For 19 point defects in crystals that contain aluminium we have calculated the change in volume per atom and distance to the site's neighbours with SevenNet-0, and the runs were done in SevenNet 0.13.0. The results are tabulated below.

| crystal | crystal structure | defect | change in volume (%) | mean distance to neighbours (Å) |
|---|---|---|---|---|
| AlIn5P6 | P-4m2 | Te-doped, cell of 24 atoms | 3.172 | 2.8629 |
| GaAl3N4 | P3m1 | O-doped, cell of 32 atoms | 0.938 | 2.0058 |
| ScAl5N6 | R3 | O-doped, cell of 24 atoms | 0.990 | 2.0540 |
| Al3NiPtRh | P4mm | 8.33% Fe | 0.548 | 2.8011 |
| Al2RhRu | P4/mmm | 12.5% Mn | -0.097 | 2.6666 |
| Al2Ga3In3N8 | Cm | Hg-doped, cell of 32 atoms | 3.579 | 2.2662 |
| Al2Os | I4/mmm | Zn-doped, −1.6% biaxial strain in the (001) plane, cell of 48 atoms | 0.369 | 2.8295 |
| Mn3AlN | Pm-3m | 25% C | 1.326 | 1.9340 |
| Ga3AlAs4 | P-4m2 | Fe-doped, +1% biaxial strain in the (001) plane, cell of 32 atoms | -1.563 | 2.3074 |
| Al4CO4 | Cmc2_1 | 6.25% Pb | 2.237 | 2.3122 |
| Al4Ni2AgRu | R-3m | 6.25% Si | -0.222 | 2.7169 |
| Al2B3P5 | R3m | Zn-doped, cell of 30 atoms | -0.403 | 2.2819 |
| CeAl2 | cubic Laves | 25% Zr | -3.242 | 3.2724 |
| ScAl3N4 | Pmm2 | 16.7% Si | -0.855 | 1.8060 |
| AlGaIn5N7 | R3m | C-doped, cell of 42 atoms | 0.519 | 2.1778 |
| Al4CuPt | R-3m | Ga-doped, cell of 24 atoms | 0.188 | 2.7809 |
| AlCo | CsCl type | Pd-doped, cell of 32 atoms | 1.538 | 2.5595 |
| Al3AsP2 | Cm | Ge-doped, cell of 24 atoms | 0.109 | 2.4511 |
| Al3NiPt | P3m1 | Ga-doped, cell of 30 atoms | 2.488 | 2.7903 |

As far as this table goes, knowing the distance to the site's neighbours of a crystal tells one little about its change in volume per atom. The largest change in volume per atom in the table belongs to Hg-doped Al2Ga3In3N8 (3.579 %), and the smallest to CeAl2 with 25% Zr (-3.242 %).